The change in volume per atom and gap between filled and empty levels of germanium-doped crystals that contain sulfur

For 9 germanium-doped crystals that contain sulfur, we calculated the change in volume per atom and gap between filled and empty levels with r2SCAN+rVV10 in the unnamed plane-wave code, and the results are listed in the table.

| crystal | crystal structure | defect | change in volume (%) | gap between filled and empty levels (eV) |
|---|---|---|---|---|
| Ga2S3 | P6_1 | Ge-doped, cell of 30 atoms | 1.12 | 0.0 |
| ZrS2 | CdI2 type | Ge-doped, cell of 27 atoms | -0.32 | 0.0 |
| AlGa7Se5S3 | P3m1 | Ge-doped, cell of 48 atoms | 0.38 | 0.0 |
| BeS | zinc blende | Ge-doped, cell of 54 atoms | 0.95 | 0.0 |
| Cu2ZnSnS4 | I-42m | Ge-doped, cell of 32 atoms | 2.24 | 0.1 |
| CuCSN | R3m | Ge-doped, cell of 52 atoms | 1.13 | 0.5 |
| ZnAg2SnS4 | I-42m | Ge-doped, cell of 32 atoms | -1.68 | 0.7 |
| Sb2S3 | Pnma | Ge-doped, cell of 40 atoms | 1.74 | 1.0 |
| SnS2 | CdI2 type | Ge-doped, cell of 27 atoms | -1.36 | 1.6 |

The largest change in volume per atom in the table belongs to Ge-doped Cu2ZnSnS4, at 2.24 %, and the smallest to Ge-doped ZnAg2SnS4, at -1.68 %. Knowing the change in volume per atom of a crystal here tells you little about its gap between filled and empty levels.